For 15 crystals of space group P-3m1, volume per atom, density, formation energy and density of states near the Fermi level were calculated with PBE in GPAW. The table sums up what came out.

| crystal | volume per atom (Å³) | density (g/cm³) | formation energy (eV/atom) | DOS within 0.2 eV of the Fermi level (states/eV per atom) |
|---|---|---|---|---|
| Ge2Pb | 30.042 | 6.5 | 0.1839 | 0.2 |
| In2NiPdSn4 | 23.838 | 7.6 | −0.1867 | 0.4 |
| In2Au3 | 22.028 | 12.4 | −0.1893 | 0.3 |
| NiAgSn2 | 20.343 | 8.2 | −0.1125 | 0.4 |
| NiCuSn2 | 18.295 | 8.2 | −0.1483 | 0.4 |
| Au2SnPbO4 | 17.551 | 9.3 | −0.6448 | 0.4 |
| Cu2Pt3 | 15.381 | 15.4 | 0.1421 | 1.4 |
| MnCo2RuSn2 | 14.763 | 9.6 | −0.0399 | 0.5 |
| MgHg2N2 | 14.665 | 10.3 | 0.6288 | 0.4 |
| Co2NiSi6 | 13.016 | 4.9 | −0.4460 | 0.2 |
| ZrHf2C3 | 12.754 | 10.5 | −0.9711 | 0.1 |
| ZrHf2C2N | 12.504 | 10.8 | −1.2654 | 0.2 |
| Zr2TaC3 | 12.328 | 9.0 | −0.8829 | 0.3 |
| TiNb2C3 | 10.895 | 6.9 | −0.7375 | 0.3 |
| TiNb2N3 | 10.355 | 7.4 | −1.2366 | 0.5 |

The volume per atom is largest for Ge2Pb, at 30.042 Å³, and smallest for TiNb2N3, at 10.355 Å³. Sorting by volume per atom mostly sorts by formation energy as well: crystals with a larger volume per atom generally show a higher formation energy. The trend breaks for In2NiPdSn4 and MgHg2N2. With 23.838 Å³ against 14.665 Å³, the volume per atom of In2NiPdSn4 is larger, while its formation energy of −0.1867 eV/atom is lower than the 0.6288 eV/atom of MgHg2N2. The same kind of exception shows up for In2Au3 and Cu2Pt3. Although In2Au3 has the larger volume per atom of the two (22.028 Å³ vs. 15.381 Å³), its formation energy of −0.1893 eV/atom is lower than the 0.1421 eV/atom of Cu2Pt3. Taking the 4 crystals that contain carbon as one group, their mean volume per atom is 12.120 Å³, while the rest of the table averages 18.207 Å³.